Given below are surface energy, density of states near the Fermi level and mean nearest-neighbour distance of 10 films that contain titanium, as calculated with PBEsol using VASP 6.6.1.

<table>
<tr><th>crystal</th><th>crystal structure</th><th>film</th><th>surface energy (J/m²)</th><th>DOS within 0.2 eV of the Fermi level (states/eV per atom)</th><th>mean nearest-neighbour distance (Å)</th></tr>
<tr><td>HfTiN(010)</td><td>Cmmm</td><td>11.2 Å</td><td>2.85</td><td>0.82</td><td>2.1127</td></tr>
<tr><td>TiCoSi(010)</td><td>Pnma</td><td>5.5 Å</td><td>2.73</td><td>0.77</td><td>2.3433</td></tr>
<tr><td>TiSi(010)</td><td>Pnma</td><td>5.4 Å</td><td>2.17</td><td>0.61</td><td>2.4324</td></tr>
<tr><td>Ti2Mo2CN(010)</td><td>Imm2</td><td>4.2 Å</td><td>2.17</td><td>0.80</td><td>2.0356</td></tr>
<tr><td>TiAlNiRu(110)</td><td>P4mm</td><td>4.3 Å</td><td>2.12</td><td>0.75</td><td>2.4410</td></tr>
<tr><td>Ti2Si3Ge(110)</td><td>C222_1</td><td>17.9 Å</td><td>1.91</td><td>0.49</td><td>2.5234</td></tr>
<tr><td>HfTiN2(10-10)</td><td>P-3m1</td><td>7.9 Å</td><td>1.90</td><td>0.40</td><td>2.1209</td></tr>
<tr><td>TiWSi2Ge2(100)</td><td>C2</td><td>8.3 Å</td><td>1.74</td><td>0.56</td><td>2.5280</td></tr>
<tr><td>Ti2CN(110)</td><td>P4/mmm</td><td>10.6 Å</td><td>1.66</td><td>0.32</td><td>2.0578</td></tr>
<tr><td>Ti2Nb3CN4(010)</td><td>Immm</td><td>4.3 Å</td><td>1.58</td><td>0.56</td><td>2.1127</td></tr>
</table>

The density of states near the Fermi level and the mean nearest-neighbour distance vary independently of each other in this set, as far as can be seen. The largest mean nearest-neighbour distance is found for TiWSi2Ge2(100) (2.5280 Å), the smallest for Ti2Mo2CN(010) (2.0356 Å).